Maximum gap near the Fermi level, change in volume per atom and distance to the site's neighbours of point defects in crystals that contain rubidium

Calculated values of maximum gap near the Fermi level, change in volume per atom and distance to the site's neighbours for 6 point defects in crystals that contain rubidium are collected in the table. The calculations used PBE in VASP 6.6.1.

```
crystal,crystal structure,defect,max. gap near the Fermi level (eV),change in volume (%),mean distance to neighbours (Å)
RbCl,R-3m,"6.25% Ba, +1% biaxial strain in the (111) plane",4.54,2.3,3.280
RbKCl2,P4/mmm,12.5% Sr,4.44,2.4,3.202
RbScCdN2,P-4m2,"K-doped, cell of 30 atoms",0.38,-0.7,3.148
RbNaH2,P4/mmm,"Cs-doped, cell of 32 atoms",1.92,2.3,2.899
Rb2KGaF6,Fm-3m,"Tl-doped, cell of 40 atoms",4.72,2.0,2.601
Rb3Mn2Cl7,I4/mmm,7.14% O,0.53,-4.2,1.883
```

The change in volume per atom and the distance to the site's neighbours tend to rise together: a crystal whose change in volume per atom is larger usually has a larger distance to the site's neighbours. Against the trend, the distance to the site's neighbours of RbKCl2 with 12.5% Sr (3.202 Å) is smaller than that of RbCl with 6.25% Ba (3.280 Å), even though the change in volume per atom of RbKCl2 with 12.5% Sr is larger, 2.4 % against 2.3 %.